# Calculated maximum atomic spin moment, substitution energy and maximum gap near the Fermi level of point defects in crystals that contain hafnium

The following table gathers 8 point defects in crystals that contain hafnium. For each of them, the maximum atomic spin moment, substitution energy and maximum gap near the Fermi level were obtained by calculation with PBEsol in SIESTA.

| crystal | crystal structure | defect | max. spin moment of an atom (μB) | substitution energy (eV) | max. gap near the Fermi level (eV) |
|---|---|---|---|---|---|
| HfGe2N4 | Cc | C-doped, cell of 28 atoms | 0.4 | 2.841 | 0.967 |
| ZrHfGe2O8 | I-4 | Ga-doped, cell of 24 atoms | 0.1 | 1.235 | 3.955 |
| ZrHfSi2O8 | I-4m2 | B-doped, cell of 48 atoms | 0.2 | 3.330 | 4.290 |
| Hf2GeO6 | C222 | B-doped, cell of 36 atoms | 0.2 | −0.363 | 3.883 |
| ZrHf3O8 | Pmm2 | In-doped, cell of 24 atoms | 0.1 | 8.343 | 3.885 |
| HfO2 | I4_1/amd | Nb-doped, −0.5% biaxial strain in the (001) plane, cell of 30 atoms | 0.6 | 3.794 | 3.686 |
| Hf2SiSnO8 | I-4m2 | Sb-doped, cell of 48 atoms | 0.3 | 2.080 | 2.320 |
| HfSi2SnO8 | I-4m2 | Sb-doped, cell of 36 atoms | 0.3 | 6.975 | 1.116 |

The maximum gap near the Fermi level spans a range from 0.967 eV for C-doped HfGe2N4 up to 4.290 eV for B-doped ZrHfSi2O8. A larger maximum atomic spin moment mostly goes together with a smaller maximum gap near the Fermi level in this table, although some crystals depart from this. B-doped ZrHfSi2O8 is an exception: its maximum atomic spin moment is larger than that of In-doped ZrHf3O8 (0.2 μB against 0.1 μB), yet its maximum gap near the Fermi level is larger, 4.290 eV against 3.885 eV. Another departure concerns Nb-doped HfO2 and Sb-doped HfSi2SnO8. Although Nb-doped HfO2 has the larger maximum atomic spin moment of the two, 0.6 μB as opposed to 0.3 μB, it shows the larger maximum gap near the Fermi level: 3.686 eV against 1.116 eV for Sb-doped HfSi2SnO8. It is useful to split the table. The 3 crystals that contain zirconium average 4.043 eV in maximum gap near the Fermi level, while the others average 2.394 eV.